**Formation energy and maximum atomic spin moment across crystals of space group P-3m1**

For 6 crystals of space group P-3m1, formation energy and maximum atomic spin moment were calculated with PBE+D3(BJ), using VASP. The results are tabulated below.

```
crystal,formation energy (eV/atom),max. spin moment of an atom (μB)
VSeS,-0.84,0.787
VBrN,-0.30,0.799
Li2VF6,-2.84,0.970
ZrHf2VS8,-1.45,1.165
ZrHf2VSe8,-1.14,1.307
ZrHf2VTe8,-0.69,1.459
```

Maximum atomic spin moment is largest for ZrHf2VTe8, at 1.459 μB, and smallest for VSeS, at 0.787 μB. Sorting by maximum atomic spin moment gives no recognisable pattern in formation energy. Averaged over the 3 crystals that contain zirconium, maximum atomic spin moment is 1.310 μB. Over the remaining crystals it is 0.852 μB.

These calculations do not show whether every one of these crystals can be made. Some exist only on paper.